### Calculated formation energy, elastic constant C33, Debye temperature and elastic constant C12 for crystals of space group P4/mmm

The table lists 12 crystals of space group P4/mmm with their formation energy, elastic constant C33, Debye temperature and elastic constant C12. We calculated these values with PBEsol, using VASP.

| crystal | formation energy (eV/atom) | C33 (GPa) | elastic Debye temperature (K) | C12 (GPa) |
|---|---|---|---|---|
| CsSnI2Br | −1.1824 | 49 | 132.1 | 4.4 |
| SrLi4Se2I2 | −1.3732 | 34 | 192.0 | 20.0 |
| In2Ir | −0.1149 | 224 | 247.2 | 56.0 |
| CsZn4AsN2 | 0.0365 | 88 | 266.7 | 39.0 |
| TaPd | −0.3190 | 372 | 317.8 | 107.9 |
| TaSF2 | −2.0112 | 387 | 370.1 | 17.6 |
| AlIrMo2 | −0.2053 | 283 | 417.8 | 108.0 |
| KLaHf2O6 | −3.4023 | 381 | 493.7 | 71.2 |
| Al5CoNi4 | −0.6681 | 218 | 520.2 | 152.0 |
| CoRu | 0.1568 | 467 | 574.6 | 145.4 |
| SrHfAl2O6 | −3.0552 | 384 | 690.4 | 141.5 |
| NbVC2 | −0.5043 | 698 | 853.1 | 225.9 |

No systematic dependence of the elastic constant C12 on the formation energy appears in these data. CoRu has the highest formation energy in the table, at 0.1568 eV/atom. KLaHf2O6 has the lowest, at −3.4023 eV/atom.